### Computed band gaps of selected crystals that contain barium

The band gaps of 9 crystals that contain barium were obtained from HSE06@PBE calculations performed with GPAW and are collected in the table. The crystal structures had been relaxed beforehand with PBE. The column for the mean atomic mass is given by the formula and does not depend on the calculations.

```
crystal,structure,mean atomic mass (u),band gap (eV)
Ba2H3S6N,P-62m,40,1.530
BaNbAsO6,P312,45,3.783
BaC2,I4/mmm,54,2.820
BaSrHf2O6,I-42m,68,5.623
BaSrAg4O4,C2,72,2.675
Ba2ZnS3,Pnma,73,2.990
BaSrSeO,P4/mmm,80,3.242
Ba2Br2O,Cmmm,90,4.417
BaPbAsBr,Pmm2,125,0.678
```

Within this table, the mean atomic mass shows no recognisable trend with the band gap.